For 11 films that contain oxygen, the table gives the band gap, electron affinity and ionisation energy that PBEsol calculations in the unnamed plane-wave code yield.

```json
[
  {"crystal": "Zn3CdO4(100)", "crystal structure": "–", "film": "11 Å, Cd at the surface", "band gap (eV)": 0.659, "electron affinity (eV)": 4.9, "ionisation energy (eV)": 5.591},
  {"crystal": "Sr2SeO3(100)", "crystal structure": "–", "film": "10 Å, Se at the surface", "band gap (eV)": 1.378, "electron affinity (eV)": 3.7, "ionisation energy (eV)": 5.043},
  {"crystal": "MgZn4O5(100)", "crystal structure": "I-4", "film": "3.6 Å", "band gap (eV)": 1.480, "electron affinity (eV)": 4.9, "ionisation energy (eV)": 6.378},
  {"crystal": "SrZnO2(010)", "crystal structure": "Pnma", "film": "6.6 Å", "band gap (eV)": 1.784, "electron affinity (eV)": 3.2, "ionisation energy (eV)": 5.025},
  {"crystal": "Th2CeO6(001)", "crystal structure": "Immm", "film": "11.7 Å", "band gap (eV)": 1.788, "electron affinity (eV)": 2.7, "ionisation energy (eV)": 4.534},
  {"crystal": "TiSiN2O(010)", "crystal structure": "Cc", "film": "11.6 Å", "band gap (eV)": 1.879, "electron affinity (eV)": 3.3, "ionisation energy (eV)": 5.224},
  {"crystal": "Ga2O3(100)", "crystal structure": "Pbcn", "film": "3.7 Å", "band gap (eV)": 1.882, "electron affinity (eV)": 4.8, "ionisation energy (eV)": 6.674},
  {"crystal": "ZnSnO3(001)", "crystal structure": "C2/m", "film": "5.9 Å", "band gap (eV)": 1.957, "electron affinity (eV)": 5.7, "ionisation energy (eV)": 7.623},
  {"crystal": "Na3VO4(100)", "crystal structure": "I-42m", "film": "7.5 Å", "band gap (eV)": 2.186, "electron affinity (eV)": 3.3, "ionisation energy (eV)": 5.531},
  {"crystal": "MgO(11-20)", "crystal structure": "P6_3/mmc", "film": "10.5 Å", "band gap (eV)": 3.061, "electron affinity (eV)": 2.2, "ionisation energy (eV)": 5.290},
  {"crystal": "Y2O3(100)", "crystal structure": "–", "film": "11 Å, O at the surface", "band gap (eV)": 3.569, "electron affinity (eV)": 1.6, "ionisation energy (eV)": 5.198}
]
```

When we move to crystals whose ionisation energy is higher, the electron affinity mostly becomes larger too. MgO(11-20) runs against this tendency: its ionisation energy is higher than that of Sr2SeO3(100) (5.290 eV against 5.043 eV), yet its electron affinity is smaller (2.2 eV against 3.7 eV). Another exception comes from Y2O3(100) and SrZnO2(010). The ionisation energy of Y2O3(100) is higher (5.198 eV versus 5.025 eV), yet Y2O3(100) has a smaller electron affinity than SrZnO2(010), with 1.6 eV compared with 3.2 eV. A similar ionisation energy, 5.224 eV for TiSiN2O(010) and 5.198 eV for Y2O3(100), does not bring a similar electron affinity. The values are 3.3 eV and 1.6 eV.